The following table gives 6 crystals that contain tantalum together with their band gaps, as obtained from PBE calculations run in Quantum ESPRESSO. Before these calculations, the structures had been relaxed with another method, LDA. The mean atomic mass, by contrast, is not a result of the calculations. It can be found from the formula.

| crystal | band gap (eV) | mean atomic mass (u) |
|---|---|---|
| Ta2O5 (Cmmm) | 2.3 | 63.13 |
| Sc2TaNbO8 (P-1) | 3.9 | 40.98 |
| TaAs (I4_1md) | 0.0 | 127.94 |
| Sr2TaBiO6 (P4/mmm) | 0.0 | 66.12 |
| TaNbO5 (Pmn2_1) | 2.1 | 50.55 |
| ZrHfTaN3 (P3m1) | 0.0 | 82.11 |

A higher mean atomic mass and a smaller band gap tend to go together in these crystals, even if not every crystal fits the pattern. Ta2O5 and TaNbO5 are an example that does not fit. Although the mean atomic mass of Ta2O5 is higher (63.13 u, versus 50.55 u for TaNbO5), its band gap is larger (2.3 eV, versus 2.1 eV).